The table below collects the density, c-axis product of resistivity and mean free path and lattice parameter a for 6 crystals of space group P4/nmm that contain gold, computed with PBEsol in VASP.

```
crystal  density (g/cm³)  c-axis product of resistivity and mean free path (×10⁻¹⁶ Ω m²)  a (Å)
AuRh              16.299                                                            13.5   2.77
AgAu              15.077                                                             9.6   2.86
VAu               13.696                                                            14.9   3.17
TiAu              12.393                                                            25.8   3.30
TaAu              18.259                                                            17.5   3.40
ZrAu              12.384                                                            16.6   3.50
```

Of all the crystals here, TiAu gives the largest c-axis product of resistivity and mean free path, 25.8 ×10⁻¹⁶ Ω m², and AgAu the smallest c-axis product of resistivity and mean free path, 9.6 ×10⁻¹⁶ Ω m². On the whole, c-axis product of resistivity and mean free path and lattice parameter a go up together, in the sense that crystals whose c-axis product of resistivity and mean free path is larger mostly have a larger lattice parameter a. Take TiAu and ZrAu, though. The c-axis product of resistivity and mean free path of TiAu is larger, 25.8 ×10⁻¹⁶ Ω m² to 16.6 ×10⁻¹⁶ Ω m², but its lattice parameter a, at 3.30 Å, is smaller than the 3.50 Å of ZrAu.